**Calculated surface energy and mean nearest-neighbour distance of films with (10-10) faces that contain phosphorus**

The following 12 films with (10-10) faces that contain phosphorus were calculated with PET-OMAD-S, using UPET. For each crystal the table shows the surface energy and mean nearest-neighbour distance.

| crystal | crystal structure | film | surface energy (J/m²) | mean nearest-neighbour distance (Å) |
|---|---|---|---|---|
| In6Sb5P(10-10) | P-3m1 | 7.3 Å | 0.44 | 2.828 |
| AlIn2P3(10-10) | P-3m1 | 6.6 Å | 0.60 | 2.526 |
| InP(10-10) | wurtzite | 7.2 Å | 0.60 | 2.493 |
| SrLi4P2(10-10) | R-3m | 3.7 Å | 0.85 | 2.421 |
| MoP(10-10) | NiAs type | 14.0 Å | 1.50 | 2.404 |
| AlP(10-10) | wurtzite | 16.7 Å | 0.90 | 2.339 |
| VP(10-10) | NiAs type | 13.4 Å | 1.75 | 2.337 |
| Ga2InP3(10-10) | P6_3mc | 3.4 Å | 0.56 | 2.320 |
| GaP(10-10) | wurtzite | 10.1 Å | 0.76 | 2.311 |
| Al2PN(10-10) | R-3m | 4.6 Å | 0.95 | 2.008 |
| BP(10-10) | wurtzite | 5.5 Å | 1.69 | 1.871 |
| B6AsP2N3(10-10) | P31m | 13.0 Å | −0.08 | 1.653 |

The surface energy is highest for VP(10-10) (1.75 J/m²) and lowest for B6AsP2N3(10-10) (−0.08 J/m²). Knowing the surface energy of a crystal in this table tells you little about its mean nearest-neighbour distance. The 4 crystals that contain indium have a mean surface energy of 0.55 J/m², compared with 1.04 J/m² for the others.